Table of lattice parameter a, density, c-axis phonon-limited resistivity at 300 K and basal-plane Drude plasma energy for crystals of space group P-3m1 that contain antimony

For 7 crystals of space group P-3m1 that contain antimony, lattice parameter a, density, c-axis phonon-limited resistivity at 300 K and basal-plane Drude plasma energy were computed using PBEsol in the unnamed code, and the results are collected below.

```
crystal  a (Å)  density (g/cm³)  c-axis phonon-limited resistivity at 300 K (μΩ cm)  basal-plane Drude plasma energy (eV)
La3Sb2S  4.422             6.31                                               58.79                                 3.056
CuAgSb2  4.253             8.23                                               17.96                                 7.328
Y3Sb2S   4.170             5.84                                               56.69                                 3.698
Lu3Sb2S  4.083             9.21                                               55.87                                 3.967
Sc3Sb2S  3.916             5.22                                               68.19                                 3.714
Ag2AuSb  3.128            11.55                                               16.74                                 8.154
Ag3Sb    3.085             9.67                                               11.65                                 8.456
```

Sorting by basal-plane Drude plasma energy puts the crystals roughly, but not strictly, in order of falling c-axis phonon-limited resistivity at 300 K. Not every pair fits. Sc3Sb2S has 3.714 eV for the basal-plane Drude plasma energy and La3Sb2S has 3.056 eV, but the c-axis phonon-limited resistivity at 300 K of Sc3Sb2S (68.19 μΩ cm) is higher than that of La3Sb2S (58.79 μΩ cm). Mean c-axis phonon-limited resistivity at 300 K: 59.88 μΩ cm for the 4 crystals that contain sulfur, 15.45 μΩ cm for all others. At 68.19 μΩ cm, the c-axis phonon-limited resistivity at 300 K of Sc3Sb2S is the highest in the set, while Ag3Sb sits at the bottom with 11.65 μΩ cm. In Sc3Sb2S 68.19 μΩ cm, Y3Sb2S 56.69 μΩ cm, La3Sb2S 58.79 μΩ cm, only one element changes, moving down its group, but the c-axis phonon-limited resistivity at 300 K neither rises nor falls throughout.